## Computed mean nearest-neighbour distance and density of selected crystals of space group P4/mmm

Below are the mean nearest-neighbour distance and density of 13 crystals of space group P4/mmm, each obtained from an r2SCAN-L calculation in VASP 6.6.1.

| crystal | mean nearest-neighbour distance (Å) | density (g/cm³) |
|---|---|---|
| Al2TeS | 2.76 | 4.153 |
| Ti3AlCu2 | 2.71 | 5.574 |
| Al3RhRu2 | 2.58 | 7.992 |
| In2Ru | 2.76 | 8.507 |
| AlCu2Mo3 | 2.66 | 8.581 |
| Cd4CuPt | 2.74 | 9.118 |
| Ti2InW | 2.79 | 9.339 |
| In2Au | 2.92 | 9.806 |
| Al3RhIr2 | 2.59 | 11.666 |
| Ta2NbMo3 | 2.79 | 12.225 |
| FeNiPt2 | 2.66 | 15.265 |
| NiPt | 2.64 | 15.771 |
| PtRu | 2.73 | 16.755 |

In this set, the mean nearest-neighbour distance is no guide to the density. Range of the mean nearest-neighbour distance: from 2.58 Å for Al3RhRu2 to 2.92 Å for In2Au. The mean nearest-neighbour distance of Cd4CuPt and of PtRu is almost equal, 2.74 Å against 2.73 Å. The density is not: 9.118 g/cm³ against 16.755 g/cm³.